Each row of the table belongs to one of 8 crystals of two elements and gives volume per atom and density of states at the Fermi level, calculated with PBE+D3(BJ) in GPAW.

| crystal | volume per atom (Å³) | DOS at the Fermi level (states/eV per atom) |
|---|---|---|
| MgAg3 (P6_3/mmc) | 16.99 | 0.2 |
| GaSe (P6_3/mmc) | 24.65 | 0.4 |
| GaS (rock salt) | 17.55 | 0.4 |
| TaS2 (R-3m) | 19.00 | 0.5 |
| MgSn3 (P6_3/mmc) | 24.88 | 0.6 |
| VS2 (CdI2 type) | 16.01 | 0.7 |
| ZrCl (wurtzite) | 19.96 | 1.3 |
| ZrCl (zinc blende) | 23.15 | 1.6 |

Across the table, the density of states at the Fermi level and the volume per atom vary without a clear connection.